### Volume per atom, minimum optical phonon frequency, transverse speed of sound and shear modulus, computed for crystals that contain silicon

For 9 crystals that contain silicon, this entry gives volume per atom, minimum optical phonon frequency, transverse speed of sound and shear modulus as obtained from rigid-ion Morse calculations in LAMMPS 22 Jul 2025.

```
crystal,volume per atom (Å³),min. optical phonon at Γ (cm⁻¹),transverse speed of sound (km/s),shear modulus (GPa)
SiO2 (rutile),8.4,265,6.0,144.49
ZnSiO3 (Pnma),8.6,106,4.6,117.14
SiGe2SnO8 (Imm2),9.7,118,3.6,74.65
Mg4SiSnO8 (P2/m),10.3,-203,4.2,76.13
Mg3NiSi2O8 (Pmc2_1),10.5,64,4.2,62.72
CaLi2SiO4 (P3_121),11.1,56,3.6,35.23
BaSiO3 (cubic perovskite),11.3,-219,3.5,76.89
ZrSi2O6 (C2/c),12.6,139,4.5,70.63
TiSiO4 (Fmmm),20.8,-49,3.5,23.16
```

The shear modulus ranges from 23.16 GPa for TiSiO4 to 144.49 GPa for SiO2. Crystals with a higher shear modulus tend to have a smaller volume per atom. Compared with SiGe2SnO8, BaSiO3 has a higher shear modulus, 76.89 GPa against 74.65 GPa. Even so, its volume per atom of 11.3 Å³ is larger than that of SiGe2SnO8, 9.7 Å³. Likewise, ZrSi2O6 has a higher shear modulus than CaLi2SiO4 (70.63 GPa compared with 35.23 GPa), while its volume per atom is larger, at 12.6 Å³ against 11.1 Å³.

A negative value in the phonon table marks an imaginary frequency. The presence of one means this form of the structure is not stable.